Crystals of space group R32: volume per atom and formation energy

The volume per atom and formation energy of 8 crystals of space group R32 were calculated with PBEsol. The program was VASP. The results are in the table. Unlike the other values, the mean atomic mass follows directly from the formula.

```
crystal    volume per atom (Å³)  formation energy (eV/atom)  mean atomic mass (u)
LaScAl2O6                  10.2                       -3.33                  33.4
LaAl2BiO6                  10.8                       -2.83                  49.8
Hf2TiN3                    11.0                       -1.58                  74.5
CrMo2N3                     9.2                       -0.63                  47.7
Ta3P2C                     14.2                       -0.57                 102.8
Ni3SeS                     13.7                       -0.39                  57.4
AlAu5                      16.6                       -0.16                 168.6
Nb3Ga2W3                   15.9                       -0.09                 121.2
```

Of all the crystals, Nb3Ga2W3 has the highest formation energy. It is -0.09 eV/atom. At the other end stands LaScAl2O6, with -3.33 eV/atom. Crystals with a higher formation energy mostly have a larger volume per atom as well. The trend has exceptions. One is CrMo2N3. Its formation energy is -0.63 eV/atom, above the -2.83 eV/atom of LaAl2BiO6. But its volume per atom, 9.2 Å³, is smaller than the 10.8 Å³ of LaAl2BiO6. Split the table in two. The 3 crystals that contain aluminium have a mean formation energy of -2.11 eV/atom. The rest have -0.65 eV/atom.